### Effective electron mass and minimum direct gap of crystals of four elements

For 9 crystals of four elements, the table reports effective electron mass and minimum direct gap as obtained from calculations with PBEsol. These calculations were carried out in GPAW. The mean atomic mass requires no calculation beyond the formula of each crystal.

```
crystal,electron mass (mₑ),mean atomic mass (u),minimum direct gap (eV)
ZrSi4GeO12 (C2),0.63,26.01,4.9
MgZnAs2O7 (C2),0.34,31.96,2.8
Rb2NaAlF6 (Fm-3m),0.49,33.49,7.0
AlGaCu2O4 (Pnnm),0.54,35.97,1.5
Ba2ZnGe2O7 (P-42_1m),0.37,49.77,3.2
Al2Ga5InAs8 (Cm),0.04,69.80,0.4
RbLaHf2S6 (P4/mmm),0.24,77.37,0.7
CsKGe2Br6 (Pm),0.53,79.67,3.0
Sr6BiAsN2 (Fm-3m),0.20,83.76,0.3
```

Rb2NaAlF6 shows the largest minimum direct gap in the table, with 7.0 eV. Sr6BiAsN2 lies at the other end, with 0.3 eV. The data show a tendency for the effective electron mass and the minimum direct gap to move together. A crystal with a larger effective electron mass mostly has a larger minimum direct gap. A counterexample is found in AlGaCu2O4 and Ba2ZnGe2O7. With 0.54 mₑ against 0.37 mₑ, AlGaCu2O4 has the larger effective electron mass. With 1.5 eV against 3.2 eV, its minimum direct gap is still smaller than that of Ba2ZnGe2O7. A mean minimum direct gap of 1.2 eV is found for the 3 crystals that contain arsenic. The other crystals give a mean of 3.4 eV.